For this table I ran Quantum ESPRESSO with PBEsol on 18 crystals of space group Pm-3m that contain sulfur and took their volume per atom and band gap from the output.

```
crystal,volume per atom (Å³),band gap (eV)
MgPb3S4,24.057,0.0
CdHg3S4,20.188,0.0
ZnPb3S4,23.507,0.0
Sn4SeS3,24.361,0.0
Y3ScS4,19.619,0.0
Sr4Te3S,33.912,1.7
Cd4Se3S,21.512,0.0
Ca4SO3,16.118,2.8
Y4SeS3,21.004,0.0
Sc4S3N,15.589,0.0
Na8SeS3,23.717,2.3
K8Se3S,35.381,2.2
S,16.366,0.0
Pb4TeS3,27.710,0.0
Li8Se3S,16.892,2.8
Y3PbS4,21.622,0.0
Li8TeS3,16.796,2.4
Na8Se3S,25.206,2.1
```

I can't find any clear relation between band gap and volume per atom in this table. Of all the crystals here, K8Se3S has the largest volume per atom, 35.381 Å³, and Sc4S3N the smallest volume per atom, 15.589 Å³. For the series Li8Se3S 16.892 Å³, Na8Se3S 25.206 Å³, K8Se3S 35.381 Å³, the volume per atom increases at each step down the group.